Computed values of the elastic constant C33 and shear modulus are given for 14 crystals that contain nitrogen. We used PET-OMat-S within UPET.

```
crystal,C33 (GPa),shear modulus (GPa)
Nb4VN5 (P-6m2),726.48,204.91
HfTi2C2N (I4mm),532.20,175.07
Hf2CrMoN4 (P4mm),473.92,106.89
Ti2MoCN2 (P3m1),415.41,130.33
Sc5Ga2N7 (R-3m),411.18,125.97
Zr2Nb3C2N3 (R3m),402.50,139.38
TaVN2 (P3m1),322.24,34.34
V3Ga2Ni3N2 (P-4m2),289.12,74.32
ScInN2 (P4/mmm),271.60,111.21
Hf5GeN8 (I-4),175.41,31.36
MgTiIn2N4 (P-6m2),165.40,46.36
ScIn5N6 (P-4m2),162.78,52.21
AlGa2P2N (I-4m2),143.74,57.07
Li2GeN2 (I4/mmm),139.72,14.56
```

In most cases, the crystals with a higher elastic constant C33 also have a higher shear modulus. Hf2CrMoN4 and Zr2Nb3C2N3 form an exception. Hf2CrMoN4 leads in elastic constant C33, with 473.92 GPa against 402.50 GPa. Its shear modulus is lower nonetheless, with 106.89 GPa against 139.38 GPa. Averaged over the 3 crystals that contain indium, the elastic constant C33 is 199.93 GPa. The other crystals give a mean of 366.54 GPa.